Table: mean nearest-neighbour distance and density of crystals of space group P3m1

The following 8 crystals of space group P3m1 were calculated with rVV10 in the unnamed plane-wave code. The table gives their mean nearest-neighbour distance and density.

```
crystal         mean nearest-neighbour distance (Å)  density (g/cm³)
Mn2PCl                                       2.3495              3.5
WTeS                                         2.5904              8.5
Mn2PI                                        2.4171              4.6
Mn2PBr                                       2.3804              4.1
Ta2Nb2Te3Se2S3                               2.6332              6.9
Ti2WTe2Se2S2                                 2.6015              6.0
Ga3B5P2N6                                    1.7479              3.1
VMoSe3S                                      2.5017              5.6
```

Across the table, Ta2Nb2Te3Se2S3 is at the top end of the mean nearest-neighbour distance range with 2.6332 Å, and Ga3B5P2N6 is at the bottom end with 1.7479 Å. In general, a larger mean nearest-neighbour distance goes with a higher density in this table. One exception is Ta2Nb2Te3Se2S3 compared with WTeS. Its mean nearest-neighbour distance of 2.6332 Å exceeds the 2.5904 Å of WTeS, while its density of 6.9 g/cm³ is lower than the 8.5 g/cm³ of WTeS. These calculations do not establish that every crystal listed can be made. Some are known only on paper.